The table below lists the energy above the bulk, mean nearest-neighbour distance, band gap and net spin moment per atom of 14 sheets that contain chromium, calculated with rVV10 in the unnamed code.

| crystal | form | energy above the bulk (J/m²) | mean nearest-neighbour distance (Å) | band gap (eV) | net moment per atom (μB) |
|---|---|---|---|---|---|
| CrCl3 | single layer | 0.26 | 2.37 | 1.88 | 0.75 |
| Cr3InCl4O4 | single layer | 0.29 | 2.15 | 0.98 | 0.75 |
| Cr2SiGeSe6 | single layer | 0.38 | 2.41 | 0.88 | 0.60 |
| CrClO | single layer | 0.29 | 2.11 | 0.83 | 1.00 |
| CrSiTe3 | 2 layers | 0.38 | 2.56 | 0.55 | 0.60 |
| CrSBr | 2 layers | 0.32 | 2.45 | 0.46 | 1.00 |
| Cr2SiGeTe6 | 2 layers | 0.38 | 2.60 | 0.43 | 0.60 |
| MnCrAl2Cl4O4 | 2 layers | 0.30 | 2.05 | 0.22 | 0.58 |
| CrTe2 | 4 layers | 0.63 | 2.72 | 0.00 | 0.82 |
| CrCuBr4 | 2 layers | 0.31 | 2.56 | 0.00 | 0.50 |
| VCrP2Se8 | 2 layers | 0.37 | 2.31 | 0.00 | 0.40 |
| CrGa2S4 | single layer | 0.38 | 2.33 | 0.00 | 0.30 |
| VCr2Te4Se2 | 2 layers | 0.55 | 2.60 | 0.00 | 0.63 |
| CrCoS2Br2 | single layer | 0.34 | 2.38 | 0.00 | 0.50 |

The energy above the bulk ranges from 0.26 J/m² for CrCl3 to 0.63 J/m² for CrTe2. On the whole, the energy above the bulk tends to be higher where the mean nearest-neighbour distance is larger. This does not hold for CrCuBr4 and CrGa2S4. Although CrCuBr4 has a larger mean nearest-neighbour distance, 2.56 Å against 2.33 Å, its energy above the bulk of 0.31 J/m² is lower than the 0.38 J/m² of CrGa2S4. Of CrCl3 and MnCrAl2Cl4O4, CrCl3 has the larger mean nearest-neighbour distance, 2.37 Å to 2.05 Å, and still its energy above the bulk (0.26 J/m²) is lower than that of MnCrAl2Cl4O4 (0.30 J/m²). So this pair breaks the tendency too.